Point defects in crystals that contain oxygen: maximum gap near the Fermi level and maximum atomic spin moment

Below are the maximum gap near the Fermi level and maximum atomic spin moment of 8 point defects in crystals that contain oxygen, each obtained from an MVS calculation in VASP. All structures had been relaxed with r2SCAN prior to the calculations.

```
crystal  crystal structure                      defect  max. gap near the Fermi level (eV)  max. spin moment of an atom (μB)
GaInO3            P6_3/mmc  Hg-doped, cell of 40 atoms                               1.845                              0.17
Li2O          antifluorite                     2.5% Cd                               4.011                              0.20
Zr3TiO8              I-42m  Bi-doped, cell of 24 atoms                               2.070                              0.24
LiNbO3                 R-3  Hg-doped, cell of 40 atoms                               3.740                              0.30
MoO3                P2_1/c   P-doped, cell of 32 atoms                               1.409                              0.52
PbTiO3                P4mm  Rh-doped, cell of 40 atoms                               1.449                              0.75
YCuO2                 R-3m  Ti-doped, cell of 28 atoms                               2.278                              0.82
Mg4NiO5               C2/m  Fe-doped, cell of 50 atoms                               2.149                              3.63
```

The maximum gap near the Fermi level and the maximum atomic spin moment show no consistent connection here.